We calculate the mean nearest-neighbour distance and band gap of 14 crystals that contain silicon with MS2, using GPAW 26.7.0, and collect the results below. Unlike the other columns, the mean atomic mass follows from the formula rather than from the calculations. These calculations do not establish that every crystal here can be made. Some exist only on paper.

| crystal | structure | mean atomic mass (u) | mean nearest-neighbour distance (Å) | band gap (eV) |
|---|---|---|---|---|
| SiGeO4 | F-43m | 27.45 | 1.634 | 4.464 |
| TiSiO4 | F-43m | 23.32 | 1.659 | 4.484 |
| ZrSiO4 | F-43m | 30.55 | 1.684 | 5.232 |
| Si3Ge2C | Imm2 | 40.25 | 2.078 | 0.000 |
| Ni3PtSi4 | Pm | 60.44 | 2.301 | 0.000 |
| Ni3RuSi2Ge2 | Pm | 59.82 | 2.333 | 0.000 |
| SiGe3 | P-4m2 | 61.49 | 2.421 | 0.698 |
| Si3Ge4Sn | Amm2 | 61.69 | 2.427 | 0.383 |
| SiGe2Sn | P3m1 | 73.01 | 2.478 | 0.000 |
| ZrNb2PdSi4 | Pm | 61.97 | 2.488 | 0.000 |
| TaNb2PdSi4 | Pm | 73.19 | 2.549 | 0.000 |
| TaSi | rock salt | 104.52 | 2.557 | 0.000 |
| MoSi2 | I4/mmm | 50.71 | 2.595 | 0.000 |
| SiSn | wurtzite | 73.40 | 2.597 | 0.641 |

The mean atomic mass and the mean nearest-neighbour distance mostly increase together across the table. One exception is Si3Ge4Sn compared with MoSi2. Its mean atomic mass is higher (61.69 u against 50.71 u), while its mean nearest-neighbour distance is smaller (2.427 Å against 2.595 Å). SiSn tops the table in mean nearest-neighbour distance with 2.597 Å. SiGeO4 sits at the bottom with 1.634 Å.